Listed are 11 crystals of space group C2/m with their volume per atom, density and band gap, as calculated with PBEsol+D3(BJ) in SIESTA. Unlike the other columns, the mean atomic mass comes from the formula alone.

```
crystal     volume per atom (Å³)  density (g/cm³)  band gap (eV)  mean atomic mass (u)
Bi4AsTe4Br                31.002            8.040            0.0                 150.1
Bi4AsIO4                  19.203            9.527            0.0                 110.2
CsAg3S2                   22.006            6.548            0.5                  86.8
CsCu3S2                   17.808            6.025            0.8                  64.6
Lu2Si2O7                  12.318            6.349            4.7                  47.1
In2Ge2O7                  13.041            5.636            1.8                  44.3
Ga2O3                     10.508            5.924            2.1                  37.5
In2Si2O7                  11.966            5.018            2.7                  36.2
MgCdH4O4                   8.388            4.053            2.4                  20.5
Al2O3                      9.284            3.647            4.6                  20.4
O                         11.241            2.363            1.2                  16.0
```

Where the volume per atom is larger, the band gap is mostly smaller. One exception is Lu2Si2O7 compared with Ga2O3: its volume per atom is larger (12.318 Å³ against 10.508 Å³), but its band gap is larger (4.7 eV against 2.1 eV). Separating the 8 crystals that contain oxygen gives a mean band gap of 2.4 eV for them and 0.4 eV for the rest.